This log entry collects the net spin moment per atom, lattice parameter a and density of 8 crystals of space group P6/mmm that contain germanium, calculated at the PBEsol level in the unnamed plane-wave code.

```
crystal   net moment per atom (μB)  a (Å)  density (g/cm³)
Mn3CdGe2                      1.14  5.357            7.428
MnCoGe2                       0.43  4.961            7.743
Mn3Ge2Pb                      0.95  5.305            9.076
HfFe6Ge6                      0.59  4.952            9.368
MnIrGe2                       0.43  5.270           10.281
VCo6Ge6                       0.09  4.932            8.700
GaCo3Ge2                      0.11  4.958            8.075
Mn3Ge2Sn                      0.94  5.223            7.704
```

Of all entries, Mn3CdGe2 comes out with the largest net spin moment per atom (1.14 μB) and VCo6Ge6 with the smallest net spin moment per atom (0.09 μB). Sorting by lattice parameter a roughly sorts by net spin moment per atom as well, with a larger lattice parameter a usually meaning a larger net spin moment per atom. An exception is MnCoGe2 against HfFe6Ge6. Its lattice parameter a is larger (4.961 Å against 4.952 Å), yet its net spin moment per atom is smaller (0.43 μB against 0.59 μB).